Using VASP with PBEsol, we computed the effective electron mass, mean nearest-neighbour distance, effective hole mass and formation energy of 9 crystals of space group Cm, and the table reports the results.

| crystal | electron mass (mₑ) | mean nearest-neighbour distance (Å) | hole mass (mₑ) | formation energy (eV/atom) |
|---|---|---|---|---|
| NbVWO8 | 0.741 | 1.80 | 2.2 | -2.41 |
| Li3TaNb2O9 | 0.784 | 1.91 | 1.6 | -2.62 |
| Al2Ga3Sb3P2 | 0.089 | 2.46 | 0.2 | -0.22 |
| Al3Ga2InAs6 | 0.065 | 2.46 | 0.1 | -0.33 |
| ZnCd7S8 | 0.121 | 2.47 | 0.3 | -0.63 |
| CaMg2CdS4 | 0.251 | 2.48 | 1.6 | -1.31 |
| Mg3Zn2Cd4Se9 | 0.100 | 2.52 | 0.3 | -0.80 |
| Mg2Zn3CdTe2Se4 | 0.111 | 2.52 | 0.3 | -0.72 |
| ZnCd3Se4 | 0.062 | 2.54 | 0.2 | -0.57 |

In general, the effective electron mass is larger where the effective hole mass is larger, with some exceptions. An example that departs from the trend is NbVWO8. Its effective hole mass of 2.2 mₑ lies above the 1.6 mₑ of Li3TaNb2O9, yet its effective electron mass is smaller: 0.741 mₑ against 0.784 mₑ. Taking only the 5 crystals that contain cadmium, the mean effective electron mass comes to 0.129 mₑ. Over all other entries it is 0.420 mₑ.